We ran SevenNet-l3i5 calculations in SevenNet for 10 crystals that contain calcium, and the table gives their density, minimum optical phonon frequency and maximum zone-centre phonon frequency without LO shift.

```
crystal             density (g/cm³)  min. optical phonon at Γ (cm⁻¹)  max. phonon at Γ, no LO shift (cm⁻¹)
CaScAl4 (Pmma)                2.702                           114.64                                   359
SrCaTa2O6 (P4/mmm)            7.345                          -130.22                                   720
Ca2ScNbO6 (I4/m)              4.085                          -155.66                                   802
BaCa5 (C2/m)                  2.063                            59.99                                   138
CaNi2Si2 (I4/mmm)             4.618                           114.96                                   343
CaHf2PbO6 (Pmm2)              8.134                            33.31                                   743
SrCaNb2O6 (P4/mmm)            5.045                          -140.02                                   666
Ca3Al2GaSb (Imm2)             3.205                            42.90                                   347
CaSc2ZrO6 (R3)                4.090                           163.33                                   623
CaRuO3 (P6_3/mmc)             5.124                          -233.66                                   738
```

The maximum zone-centre phonon frequency without LO shift and the minimum optical phonon frequency tend to move in opposite directions: a higher maximum zone-centre phonon frequency without LO shift usually comes with a lower minimum optical phonon frequency. The tendency does not hold for CaSc2ZrO6 and BaCa5. The maximum zone-centre phonon frequency without LO shift of CaSc2ZrO6 is higher, at 623 cm⁻¹ against 138 cm⁻¹, but its minimum optical phonon frequency is higher: 163.33 cm⁻¹ against 59.99 cm⁻¹. The maximum zone-centre phonon frequency without LO shift ranges from 138 cm⁻¹ for BaCa5 up to 802 cm⁻¹ for Ca2ScNbO6. A quick reading aid for the table: negative entries are imaginary frequencies, and any such mode shows that the structure is not stable as given.